**The density, Debye temperature and bulk modulus of crystals of four elements**

This table gathers the density, Debye temperature and bulk modulus of 8 crystals of four elements, all computed at the MACE-MPA-0 level with MACE.

```
crystal       structure  density (g/cm³)  elastic Debye temperature (K)  bulk modulus (GPa)
Na2MgSeS     I2_12_12_1            2.210                          263.8                  26
Cs2Na2Sb2O5          Cm            3.732                          141.7                  15
Al3In2As4P           Cm            4.258                          298.6                  70
TaNb3Al4O16        Immm            5.336                          661.0                 198
In3BiAsP             Pm            5.743                          164.9                  45
Mg2ZrHfO6            R3            5.762                          511.4                 141
Sr2NbPbO6        P4/mmm            6.164                          387.2                 114
Lu3YZr4Hf8        P-6m2           10.307                          225.3                  78
```

The highest bulk modulus in the table belongs to TaNb3Al4O16 (198 GPa), the lowest to Cs2Na2Sb2O5 (15 GPa). There is a general tendency for the Debye temperature to be higher where the bulk modulus is higher. One departure from the rule concerns In3BiAsP and Na2MgSeS. Although In3BiAsP has the higher bulk modulus (45 GPa, compared with 26 GPa), its Debye temperature of 164.9 K is lower than the 263.8 K of Na2MgSeS. A mean bulk modulus of 117 GPa is found for the 4 entries that contain oxygen, compared with 55 GPa for the rest.